Crystals of two elements: minimum optical phonon frequency, formation energy, mean nearest-neighbour distance and maximum zone-centre phonon frequency without LO shift

Please find below the minimum optical phonon frequency, formation energy, mean nearest-neighbour distance and maximum zone-centre phonon frequency without LO shift of 14 crystals of two elements, which I calculated with PET-OMat-S in UPET.

```
crystal  structure  min. optical phonon at Γ (cm⁻¹)  formation energy (eV/atom)  mean nearest-neighbour distance (Å)  max. phonon at Γ, no LO shift (cm⁻¹)
SnC         P6_3mc                             78.9                       0.744                                2.199                                   639
CuRu          Cmmm                            -90.6                       0.393                                2.588                                   242
Nb4W3         R-3m                             32.1                       0.333                                2.754                                   216
Si5Pb          P-1                             29.5                       0.222                                2.406                                   489
CoCu3        Fm-3m                            180.5                       0.197                                2.470                                   246
Cu3Pb         R-3m                             44.0                       0.125                                2.635                                   243
Si5Sn2        Imma                             11.4                       0.114                                2.446                                   496
Fe3Pd        P-6m2                            105.7                       0.103                                2.437                                   278
ErSc       WC type                            101.3                       0.028                                3.343                                   170
Fe3Co2        C2/m                            198.4                      -0.034                                2.449                                   293
Cu2Pt    CdI2 type                             80.5                      -0.110                                2.569                                   245
Al2Co        P-3m1                            163.5                      -0.220                                2.459                                   344
V2S5          C2/c                             83.4                      -0.560                                2.190                                   329
TaP        WC type                            337.2                      -0.919                                2.543                                   364
```

At 3.343 Å, the mean nearest-neighbour distance of ErSc is the largest in the table. That of V2S5, at 2.190 Å, is the smallest. Crystals with a larger mean nearest-neighbour distance tend, on the whole, to have a lower maximum zone-centre phonon frequency without LO shift.

For Si5Sn2 and V2S5 the tendency is reversed. The mean nearest-neighbour distance is 2.446 Å for Si5Sn2 and 2.190 Å for V2S5, while the maximum zone-centre phonon frequency without LO shift is 496 cm⁻¹ and 329 cm⁻¹, so that the maximum zone-centre phonon frequency without LO shift of Si5Sn2 is higher despite its larger mean nearest-neighbour distance. For CoCu3 and Si5Sn2, the mean nearest-neighbour distance hardly differs (2.470 Å against 2.446 Å), while the maximum zone-centre phonon frequency without LO shift differs clearly (246 cm⁻¹ against 496 cm⁻¹). In the table of phonon frequencies, a negative value should be read as an imaginary frequency. It indicates that the structure is not stable in this form.